The table below lists the volume per atom, c-axis Drude plasma energy and c-axis product of resistivity and mean free path of 11 crystals that contain copper, as calculated with r2SCAN in the unnamed plane-wave code.

```
crystal   structure  volume per atom (Å³)  c-axis Drude plasma energy (eV)  c-axis product of resistivity and mean free path (×10⁻¹⁶ Ω m²)
ZnCu      NiAs type                12.505                              9.4                                                           7.681
NiCuRu2        P3m1                12.520                              5.0                                                           8.741
Cu2Ir        I4/mmm                12.542                              3.7                                                          18.167
TiCuRhW        P4mm                14.343                              2.9                                                          20.914
TiCuPtW        P4mm                14.783                              2.7                                                          18.216
NiCuSn2       P-3m1                17.715                              5.9                                                          12.230
Sc2GaCu      P4/mmm                17.908                              4.6                                                          11.393
SrCu2Ge2     I4/mmm                18.422                              6.8                                                          10.291
Hf2Cu        I4/mmm                18.534                              3.0                                                          28.108
BaGa3Cu        I4mm                21.291                              4.4                                                          21.734
Zr2CuSb3      P-4m2                22.177                              1.7                                                          67.906
```

Zr2CuSb3 shows the largest volume per atom in the table (22.177 Å³), while the smallest belongs to ZnCu (12.505 Å³). A tendency can be seen in the table: a larger volume per atom mostly comes with a larger c-axis product of resistivity and mean free path. Not every pair follows this pattern. For SrCu2Ge2 the volume per atom is 18.422 Å³ and for TiCuRhW it is 14.343 Å³, so SrCu2Ge2 has the larger volume per atom, yet the c-axis product of resistivity and mean free path of SrCu2Ge2, 10.291 ×10⁻¹⁶ Ω m², is smaller than the 20.914 ×10⁻¹⁶ Ω m² of TiCuRhW. Comparing Sc2GaCu with Cu2Ir yields one more exception: the volume per atom is larger for Sc2GaCu (17.908 Å³) than for Cu2Ir (12.542 Å³), but the c-axis product of resistivity and mean free path of Sc2GaCu (11.393 ×10⁻¹⁶ Ω m²) is smaller than that of Cu2Ir (18.167 ×10⁻¹⁶ Ω m²).